The table below lists the density of states near the Fermi level, degree of spin polarisation near the Fermi level and maximum atomic spin moment of 19 crystals of space group I4/mmm, all calculated with PBE in FLEUR MaX-R8.1. We take the structures as relaxed with PBEsol, a separate method from the one behind the tabulated values.

| crystal | DOS within 0.2 eV of the Fermi level (states/eV per atom) | degree of spin polarisation (%) | max. spin moment of an atom (μB) |
|---|---|---|---|
| SmFe2Pb2 | 2.542 | 77 | 5.64 |
| PrNi2B2C | 1.562 | 70 | 1.75 |
| Ni2Cu2Ir | 1.402 | 48 | 0.53 |
| Ni | 1.345 | 67 | 0.62 |
| TiCo3 | 1.243 | 59 | 1.19 |
| Co2Rh2Ru | 1.150 | 19 | 1.70 |
| Gd2YO2 | 1.024 | 24 | 6.89 |
| TaAl2Co | 0.985 | 17 | 0.40 |
| Co2Cu2Ru | 0.967 | 32 | 1.59 |
| FeCo4 | 0.931 | 59 | 2.47 |
| VPt3 | 0.910 | 30 | 0.59 |
| KFe2As2 | 0.813 | 65 | 0.87 |
| Ru2Ge3 | 0.708 | 5 | 0.40 |
| BaMn2As2 | 0.706 | 16 | 1.84 |
| SrCo2P2 | 0.701 | 33 | 0.33 |
| LuFe2Pb2 | 0.685 | 10 | 2.45 |
| BaMn2P2 | 0.601 | 37 | 1.44 |
| SrFe2Bi2 | 0.502 | 5 | 2.47 |
| MgFe2O3 | 0.345 | 91 | 3.54 |

Across the table, the degree of spin polarisation near the Fermi level does not follow the maximum atomic spin moment in any clear way. The maximum atomic spin moment ranges from 0.33 μB for SrCo2P2 up to 6.89 μB for Gd2YO2. Although FeCo4 and LuFe2Pb2 are almost matched in maximum atomic spin moment (2.47 μB versus 2.45 μB), they are well apart in degree of spin polarisation near the Fermi level (59 % versus 10 %).